The following 9 crystals with the rock-salt structure are shown with band gaps. The calculations used G0W0@PBE and were run in VASP 6.6.1. The structures were relaxed with PBE before these calculations. The mean atomic mass comes from the chemical formula, not from the calculations.

```
crystal  band gap (eV)  mean atomic mass (u)
TlBr               3.6                142.14
AgBr               1.8                 93.89
CsCl               7.4                 84.18
CsF                8.1                 75.95
RbF                8.8                 52.23
KF                 9.5                 29.05
LiCl               8.9                 21.20
NaF               10.3                 20.99
LiF               13.1                 12.97
```

The band gap and the mean atomic mass tend to run opposite. A larger band gap usually comes with a lower mean atomic mass. Compare TlBr and AgBr. The band gap is larger for TlBr (3.6 eV) than for AgBr (1.8 eV). The mean atomic mass is higher for TlBr (142.14 u) than for AgBr (93.89 u). At 13.1 eV, the band gap of LiF is the largest here. The band gap of AgBr, 1.8 eV, is the smallest. The band gap drops at every step along LiF 13.1 eV, NaF 10.3 eV, KF 9.5 eV, RbF 8.8 eV, CsF 8.1 eV, where one element moves down its group.